# Computed formation energies for crystals of space group P-62m that contain nickel

Using PBEsol in Quantum ESPRESSO, we calculated the formation energies of 14 crystals of space group P-62m that contain nickel, and the results are listed below. Unlike the other columns, the mean atomic mass comes straight from the formula rather than from the calculations.

```
crystal     formation energy (eV/atom)  mean atomic mass (u)
Al2Ni                          -0.4323                    38
Ti3Ni3Si2B                     -0.4656                    43
MnNiP                          -0.6202                    48
Ni2Si                          -0.6052                    48
YAlNi                          -0.6015                    58
Ni2Ge                          -0.3499                    63
Sc6NiTe2                       -0.7368                    65
NiPdP                          -0.5282                    65
Ni6Sn2B                        -0.2015                    67
TiCdNi                         -0.1052                    73
CrNiSb                          0.0834                    77
NiPdGe                         -0.3727                    79
Mn2NiPtSb2                      0.0256                   101
Mn2NiAuSb2                      0.1958                   102
```

The highest formation energy in the table belongs to Mn2NiAuSb2 (0.1958 eV/atom). The lowest formation energy belongs to Sc6NiTe2 (-0.7368 eV/atom). On the whole, formation energy and mean atomic mass go together here: where the formation energy is higher, the mean atomic mass is usually higher too. Exceptions exist. Take Al2Ni: its formation energy, -0.4323 eV/atom, is higher than that of Sc6NiTe2, -0.7368 eV/atom. Yet its mean atomic mass, 38 u, is lower than that of Sc6NiTe2, 65 u. On average, the formation energy is 0.1016 eV/atom for the 3 crystals that contain antimony, and -0.4563 eV/atom for the others.